## Computed outward shift of the neighbours, maximum shift of a host atom and defect formation energy for point defects in crystals that contain silicon

Collected here are the outward shift of the neighbours, maximum shift of a host atom and defect formation energy of 11 point defects in crystals that contain silicon. None of the values is taken from experiment, since each was obtained in a PET-OMat-S calculation with UPET.

| crystal | crystal structure | defect | mean outward shift of neighbours (Å) | max. shift of a host atom (Å) | defect formation energy (eV) |
|---|---|---|---|---|---|
| W3MoSi8 | P2/m | Si vacancy (site 1 of 4), cell of 23 atoms | -0.01 | 0.11 | 2.328 |
| HgRu2Si | P4/mmm | Ru-on-Si antisite, cell of 32 atoms | 0.10 | 0.10 | 2.507 |
| Si7Sn | Cmm2 | Si vacancy (site 3 of 5), cell of 23 atoms | -0.12 | 0.17 | 3.523 |
| Zr6AlSiC4 | P-6m2 | Zr vacancy (site 1 of 3), cell of 35 atoms | 0.13 | 0.43 | 5.387 |
| ZrSi5N8 | I-4 | N vacancy (next to 3 Si), cell of 27 atoms | 0.05 | 0.17 | 4.295 |
| Ta2Si3C5 | R3m | C vacancy (site 2 of 5), cell of 39 atoms | 0.03 | 0.45 | 0.727 |
| Si4SnC | P3m1 | Sn-on-Si antisite (next to 1 Si and 3 Sn), −1.6% biaxial strain in the (0001) plane, cell of 24 atoms | 0.21 | 0.26 | 0.703 |
| NiPtIr2Si4 | Pm | Ir-on-Pt antisite, cell of 32 atoms | -0.01 | 0.08 | 0.028 |
| Si5Ge3 | C2/c | Ge vacancy (next to 1 Ge and 3 Si), cell of 31 atoms | -0.22 | 0.33 | 3.355 |
| Si3Ge4Sn | P-43m | Ge vacancy, cell of 31 atoms | -0.46 | 1.65 | 1.928 |
| RbAlSiO4 | P6_3 | Rb vacancy, cell of 41 atoms | 0.05 | 0.21 | 3.630 |

The maximum shift of a host atom of the Ge vacancy in Si3Ge4Sn, 1.65 Å, is the largest in the set, whereas that of the Ir-on-Pt antisite in NiPtIr2Si4, 0.08 Å, is the smallest. Comparing the outward shift of the neighbours with the maximum shift of a host atom, we find no consistent pattern in these data. The mean maximum shift of a host atom amounts to 0.69 Å among the 3 crystals that contain tin and to 0.24 Å among the remaining ones. The defects are neutral, and their energies refer to atoms exchanged with the pure elements.